## Calculated minimum direct gaps across crystals that contain silicon

Calculations with HSE06@PBE in GPAW supply the minimum direct gaps of 14 crystals that contain silicon, which the following table sets side by side. A prior relaxation with r2SCAN fixes the crystal structures used here. We take the mean atomic mass straight from each formula rather than from the calculations.

| crystal | mean atomic mass (u) | minimum direct gap (eV) |
|---|---|---|
| Mg2SiO4 (Pnma) | 20.1 | 6.736 |
| Si3GeO8 (P-4) | 23.7 | 7.198 |
| K2SiF6 (Fm-3m) | 24.5 | 9.900 |
| Y3Si6N11 (P4bm) | 29.5 | 4.490 |
| SiGe2SnO8 (Cmmm) | 35.0 | 3.770 |
| SiGeSnO6 (Cc) | 35.0 | 4.629 |
| SnSiO4 (Pnc2) | 35.1 | 4.473 |
| Si3Ge2PbN8 (Pm) | 39.2 | 2.817 |
| HfSiO4 (P-6m2) | 45.1 | 6.357 |
| KLaSiS4 (P2_1/m) | 47.8 | 3.846 |
| SiGe (Ama2) | 50.4 | 1.034 |
| SiGe (zinc blende) | 50.4 | 2.463 |
| Si3Sn2 (C2/m) | 64.3 | 0.830 |
| Tl6SiGeF14 (Cmmm) | 72.4 | 4.665 |

The largest minimum direct gap belongs to K2SiF6 (9.900 eV) and the smallest to Si3Sn2 (0.830 eV). Where the mean atomic mass is higher, the minimum direct gap tends to be smaller. The trend does not hold for Tl6SiGeF14 and Si3Ge2PbN8. The mean atomic mass of Tl6SiGeF14 (72.4 u) exceeds that of Si3Ge2PbN8 (39.2 u), while the minimum direct gap of Tl6SiGeF14 (4.665 eV) is larger than the 2.817 eV of Si3Ge2PbN8.